Calculations with PBEsol in GPAW 26.7.0 give the volume per atom and formation energy of 11 crystals of four elements. The table collects the results.

```
crystal	structure	volume per atom (Å³)	formation energy (eV/atom)
LaCeB6C6	R3m	9.6	-0.09
YSc3AlN5	Cm	11.3	-1.77
Hf2TiVO8	Imm2	11.3	-3.06
LuYV2O8	I-4m2	12.9	-3.02
CaMg2PN	P4/mmm	16.4	-0.87
Ta5Ge3PbC3	P3m1	17.7	0.23
Al2Cu2Au3Sn2	P3m1	18.2	-0.14
Li2NbBiSe6	P4/m	25.3	-0.43
Ca4Li2ZnCd	R-3m	26.9	-0.14
GaInSbAs	Cm	28.3	-0.15
LiY3Te2S3	P-62m	37.5	-1.30
```

The volume per atom spans a range from 9.6 Å³ for LaCeB6C6 to 37.5 Å³ for LiY3Te2S3. In this table, the volume per atom and the formation energy show no clear relation. We may divide the table into two groups. The 3 crystals that contain lithium have a mean volume per atom of 29.9 Å³. The others have one of 15.7 Å³.